In the table that follows, 13 point defects in crystals that contain copper are listed together with their outward shift of the neighbours, defect formation energy and maximum shift of a host atom, as calculated with PBEsol in GPAW 26.7.0.

| crystal | crystal structure | defect | mean outward shift of neighbours (Å) | defect formation energy (eV) | max. shift of a host atom (Å) |
|---|---|---|---|---|---|
| NiCu7 | Fm-3m | Ni-on-Cu antisite (next to 12 Cu), cell of 32 atoms | -0.01 | 0.08 | 0.01 |
| Al4Cu | I4/mmm | Al-on-Cu antisite, cell of 25 atoms | 0.04 | 0.36 | 0.09 |
| MgCu2GeTe4 | I-4 | Cu vacancy (site 1 of 2), cell of 31 atoms | -0.12 | 0.44 | 0.14 |
| Al6Cu3Pt | P3m1 | Cu vacancy (site 2 of 3), cell of 29 atoms | -0.05 | 0.52 | 0.12 |
| Al4CoCu | P4/mmm | Cu vacancy, cell of 23 atoms | -0.05 | 0.76 | 0.09 |
| AlCuAg | P3m1 | Cu vacancy, cell of 26 atoms | 0.00 | 0.90 | 0.12 |
| CuPt | R-3m | Cu vacancy, cell of 31 atoms | -0.02 | 1.32 | 0.02 |
| GaCuSe2 | I-42d | Ga-on-Cu antisite, cell of 32 atoms | 0.12 | 1.53 | 0.12 |
| LiGa2CuS4 | I-42m | Cu-on-Li antisite, cell of 32 atoms | -0.08 | 1.65 | 0.08 |
| Cu2O | R-3m | O vacancy, cell of 23 atoms | -0.26 | 2.57 | 0.40 |
| InCuSeS | Pmm2 | In vacancy, cell of 31 atoms | -0.16 | 2.58 | 0.29 |
| Al2CuS4 | – | Al vacancy (4-fold site), sheet, cell of 27 atoms | -0.16 | 2.82 | 0.31 |
| NbCu3S4 | P-43m | Nb vacancy, cell of 31 atoms | -0.13 | 5.94 | 0.15 |

Among the crystals listed, the O vacancy in Cu2O has the largest maximum shift of a host atom, at 0.40 Å, whereas the smallest maximum shift of a host atom, 0.01 Å, belongs to the Ni-on-Cu antisite in NiCu7. The maximum shift of a host atom tends to be smaller where the outward shift of the neighbours is larger. The tendency does not hold for the Cu vacancy in AlCuAg and the Cu-on-Li antisite in LiGa2CuS4. Here the Cu vacancy in AlCuAg has the larger outward shift of the neighbours (0.00 Å, against -0.08 Å for the Cu-on-Li antisite in LiGa2CuS4), but its maximum shift of a host atom, 0.12 Å, is larger than the 0.08 Å found for the Cu-on-Li antisite in LiGa2CuS4. Only neutral defects are considered, and the atoms added or removed are exchanged with the pure elements.